## Calculated density, mean nearest-neighbour distance and effective hole mass of crystals that contain bismuth

I've put the density, mean nearest-neighbour distance and effective hole mass of 11 crystals that contain bismuth into the table below. The figures come from PBE+D3(BJ) calculations run in CP2K 2026.2.

<table>
<tr><th>crystal</th><th>structure</th><th>density (g/cm³)</th><th>mean nearest-neighbour distance (Å)</th><th>hole mass (mₑ)</th></tr>
<tr><td>CsBiO2</td><td>R-3m</td><td>7.6</td><td>2.63</td><td>1.4</td></tr>
<tr><td>SrCuBiO3</td><td>Cmcm</td><td>7.5</td><td>2.22</td><td>1.1</td></tr>
<tr><td>AgBiTeSe</td><td>R3m</td><td>6.6</td><td>2.81</td><td>0.3</td></tr>
<tr><td>BiSBr</td><td>Pnma</td><td>6.6</td><td>2.79</td><td>0.8</td></tr>
<tr><td>Bi2S2ICl</td><td>Pmn2_1</td><td>6.4</td><td>2.79</td><td>0.9</td></tr>
<tr><td>AlBiSe3</td><td>R3c</td><td>6.3</td><td>2.61</td><td>0.4</td></tr>
<tr><td>Bi4S4ICl3</td><td>Pm</td><td>6.2</td><td>2.77</td><td>0.7</td></tr>
<tr><td>Na2Bi2SeO3</td><td>Imm2</td><td>5.9</td><td>2.40</td><td>0.9</td></tr>
<tr><td>BiSbBr6</td><td>C2</td><td>4.8</td><td>2.86</td><td>1.7</td></tr>
<tr><td>Al4BiSb3</td><td>Pmm2</td><td>4.7</td><td>2.68</td><td>0.1</td></tr>
<tr><td>LiBiH4O4</td><td>P2/m</td><td>4.7</td><td>1.23</td><td>1.1</td></tr>
</table>

Of all the crystals here, BiSbBr6 has the largest effective hole mass (1.7 mₑ) and Al4BiSb3 the smallest (0.1 mₑ). There is no obvious link between the mean nearest-neighbour distance and the effective hole mass here. If you take the 3 crystals that contain selenium, their mean effective hole mass comes to 0.5 mₑ, against 1.0 mₑ for the remainder. CsBiO2 and Al4BiSb3 have almost the same mean nearest-neighbour distance (2.63 Å and 2.68 Å), but their effective hole mass differs clearly (1.4 mₑ against 0.1 mₑ).